### Computed defect formation energy, outward shift of the neighbours and maximum gap near the Fermi level for nitrogen vacancies

This table holds calculated defect formation energy, outward shift of the neighbours and maximum gap near the Fermi level for 15 nitrogen vacancies, obtained with PBE in the unnamed plane-wave code.

| crystal | crystal structure | defect | defect formation energy (eV) | mean outward shift of neighbours (Å) | max. gap near the Fermi level (eV) |
|---|---|---|---|---|---|
| Al5GaN6 | Cm | N vacancy (site 3 of 6), cell of 35 atoms | 5.837 | −0.02 | 2.50 |
| ZnAl6SiN8 | Pm | N vacancy (site 5 of 6), cell of 31 atoms | 5.685 | 0.00 | 2.13 |
| Si3Ge2SnN8 | Pm | N vacancy (site 8 of 8), cell of 27 atoms | 4.985 | 0.01 | 1.62 |
| TaAlN2O | Cc | N vacancy (next to 1 Al and 2 Ta), cell of 39 atoms | 4.318 | −0.09 | 1.59 |
| ScAl3N4 | Pm-3m | N vacancy (next to 4 Al and 2 Sc), cell of 31 atoms | 4.015 | 0.02 | 1.53 |
| Si9Ge3N16 | P1 | N vacancy (site 5 of 16), cell of 27 atoms | 4.168 | −0.08 | 1.47 |
| SiGe3Sn2N8 | R-3m | N vacancy (next to 2 Ge, 1 Si and 1 Sn), cell of 27 atoms | 1.496 | 0.02 | 1.46 |
| Zn2GeSnN4 | Pc | N vacancy (site 1 of 4), cell of 31 atoms | 1.749 | 0.04 | 1.35 |
| Sc2Al2InN5 | Cm | N vacancy (next to 2 Al, 2 In and 2 Sc), cell of 29 atoms | 2.652 | 0.03 | 1.11 |
| Si2GeN4 | Imma | N vacancy (next to 2 Ge and 2 Si), cell of 27 atoms | 3.560 | 0.00 | 0.90 |
| Sc5In2N7 | C2/m | N vacancy (next to 1 In and 5 Sc), cell of 41 atoms | 2.655 | 0.06 | 0.56 |
| Sc8Al2GaInN12 | P-1 | N vacancy (site 1 of 6), cell of 23 atoms | 2.243 | 0.04 | 0.43 |
| ScInN2 | P4/mmm | N vacancy (next to 4 In and 2 Sc), cell of 31 atoms | 1.482 | 0.03 | 0.29 |
| Y2Sc3N5 | I4/mmm | N vacancy (next to 6 Sc), cell of 49 atoms | 2.931 | 0.11 | 0.27 |
| Y2ScAlN4 | R3m | N vacancy (site 1 of 8), cell of 47 atoms | 3.257 | 0.07 | 0.20 |

On the whole, the maximum gap near the Fermi level fell as the outward shift of the neighbours rose, though not in every case. This did not hold for the N vacancy in Si3Ge2SnN8 and the N vacancy in Si9Ge3N16. The N vacancy in Si3Ge2SnN8 had a larger outward shift of the neighbours (0.01 Å, against −0.08 Å for the N vacancy in Si9Ge3N16), and yet its maximum gap near the Fermi level was larger: 1.62 eV against 1.47 eV. Defect energies were for neutral defects, with atoms exchanged with the pure elements.